## Volume per atom, formation energy and density for a set of crystals of space group Pmn2_1

This section reports the volume per atom, formation energy and density of 11 crystals of space group Pmn2_1. The values were computed at the PBE level using CP2K. The mean atomic mass is determined by the formula and does not depend on the calculations.

```
crystal	mean atomic mass (u)	volume per atom (Å³)	formation energy (eV/atom)	density (g/cm³)
TaNiSi2	74	13.37	-0.314	9.18
TiWO5	45	13.45	-2.498	5.50
NiIrSi2	77	13.47	-0.594	9.46
TiRuSi2	51	14.09	-0.563	6.04
NiRuGe2	76	14.67	-0.256	8.63
TiPdSi2	53	14.68	-0.487	5.95
Si3C	24	14.90	0.147	2.68
Sc2Ru2SiGe	65	16.62	-0.778	6.54
NbMoS4	53	18.74	-0.713	4.68
TiNbS4	45	19.60	-1.077	3.80
Ca6AsPN2	37	21.46	-1.068	2.90
```

The volume per atom ranges from 13.37 Å³ for TaNiSi2 to 21.46 Å³ for Ca6AsPN2. In general, the density falls as the volume per atom rises, though not in every case. NiRuGe2 and TiWO5 run against this tendency. NiRuGe2 has the larger volume per atom (14.67 Å³ against 13.45 Å³), yet its density is higher (8.63 g/cm³ against 5.50 g/cm³). Of the two, NiRuGe2 is the denser, although its volume per atom is larger. The reason is that its atoms are heavier on average, at 76 u against 45 u for TiWO5. Density is the mean atomic mass divided by the volume per atom. The higher mean mass therefore outweighs the larger volume.